Results for crystals of three elements, Fermi velocity, bulk modulus, Debye temperature and shear modulus

The table below gives the Fermi velocity, bulk modulus, Debye temperature and shear modulus of 6 crystals of three elements, all calculated with r2SCAN in VASP 6.6.1.

| crystal | structure | mean Fermi velocity (×10⁵ m/s) | bulk modulus (GPa) | elastic Debye temperature (K) | shear modulus (GPa) |
|---|---|---|---|---|---|
| AlGaRu2 | Heusler | 5.2 | 226 | 487.29 | 112.59 |
| Cd2TeS | P4/mmm | 4.8 | 65 | 247.34 | 30.43 |
| Al2NiRu | Heusler | 4.4 | 200 | 536.90 | 99.97 |
| LaTlHg2 | Heusler | 6.1 | 55 | 110.13 | 11.01 |
| TaMoN2 | P-6m2 | 4.7 | 358 | 609.86 | 195.96 |
| ZrAlC2 | P4/mmm | 4.7 | 197 | 675.29 | 108.10 |

On the whole, the Debye temperature is lower where the Fermi velocity is higher. Compare ZrAlC2 with Al2NiRu: Fermi velocity 4.7 ×10⁵ m/s against 4.4 ×10⁵ m/s, Debye temperature 675.29 K against 536.90 K. The Fermi velocity of ZrAlC2 is higher, and still its Debye temperature is higher. The Fermi velocity ranges from 4.4 ×10⁵ m/s for Al2NiRu to 6.1 ×10⁵ m/s for LaTlHg2.